**Density of states near the Fermi level and formation energy across crystals of space group P4mm**

The rows hold 10 crystals of space group P4mm. Their density of states near the Fermi level and formation energy are calculated values, obtained with PBE in CP2K 2026.2. Mean atomic masses follow from the formulas. They are not results of the calculations.

| crystal | mean atomic mass (u) | DOS within 0.2 eV of the Fermi level (states/eV per atom) | formation energy (eV/atom) |
|---|---|---|---|
| Au5Pt3 | 196.26 | 0.66 | 0.0277 |
| Ge2Sn2TeO | 87.71 | 0.55 | 0.0158 |
| W2Si3Ge | 87.43 | 0.14 | -0.1957 |
| AlW2Si3 | 79.82 | 0.34 | -0.2530 |
| Nb4PBr | 80.42 | 0.64 | -0.3428 |
| ZrTaZnPt | 133.16 | 0.95 | -0.3440 |
| Ni3PtSi4 | 60.44 | 0.30 | -0.4235 |
| Al2CoNi2Pt | 70.89 | 0.82 | -0.4327 |
| NbAlCoRh | 70.43 | 0.68 | -0.5483 |
| Hf2Ge2TeO | 107.64 | 0.15 | -0.8585 |

Here the formation energy of a crystal does not help to predict its density of states near the Fermi level.